Calculations with r2SCAN+rVV10 in VASP provided the electron affinity and net spin moment per atom of the 8 single layers collected in the following table. Prior to these calculations, the structures were relaxed with rev-vdW-DF2.

| crystal | electron affinity (eV) | net moment per atom (μB) |
|---|---|---|
| NiH2O2 | 1.065 | 0.40 |
| Ni2BrCl3 | 4.979 | 0.67 |
| MnSnP2S6 | 4.119 | 0.50 |
| Ag2ReCl6 | 5.275 | 0.33 |
| CrSiTe3 | 4.418 | 0.60 |
| CrBr3 | 4.796 | 0.75 |
| MnPSe3 | 4.976 | 1.00 |
| VS2 | 5.795 | 0.33 |

The electron affinity ranges from 1.065 eV for NiH2O2 to 5.795 eV for VS2. The net spin moment per atom does not follow the electron affinity in any recognizable way across the crystals listed.